Defect formation energy and outward shift of the neighbours in point defects in crystals that contain tin

Calculations with SevenNet-0, performed in SevenNet, provide the defect formation energy and outward shift of the neighbours of 6 point defects in crystals that contain tin, which are shown in the table.

| crystal | crystal structure | defect | defect formation energy (eV) | mean outward shift of neighbours (Å) |
|---|---|---|---|---|
| Ge7Sn | Amm2 | Sn vacancy, cell of 31 atoms | 0.942 | -0.45 |
| SiGe5Sn2 | P3m1 | Ge-on-Si antisite, cell of 32 atoms | -0.154 | 0.06 |
| SrSnO3 | Imma | Sn vacancy, cell of 29 atoms | 9.926 | 0.08 |
| CdSnF6 | R-3 | Sn-on-Cd antisite, cell of 32 atoms | -0.232 | 0.09 |
| GeSn | R-3m | Ge vacancy, cell of 27 atoms | 0.751 | -0.43 |
| Si10SnC | Cm | Si vacancy (site 8 of 10), cell of 23 atoms | 1.991 | 0.33 |

The largest outward shift of the neighbours in the table belongs to the Si vacancy in Si10SnC (0.33 Å), while the Sn vacancy in Ge7Sn has the smallest (-0.45 Å). In this table, the defect formation energy and the outward shift of the neighbours show no clear relation to each other. Of the crystals listed, 3 contain germanium. Their mean outward shift of the neighbours is -0.27 Å, while the mean for all others is 0.17 Å. Each defect is taken to be neutral, and its energy is computed for atoms exchanged with the pure elements.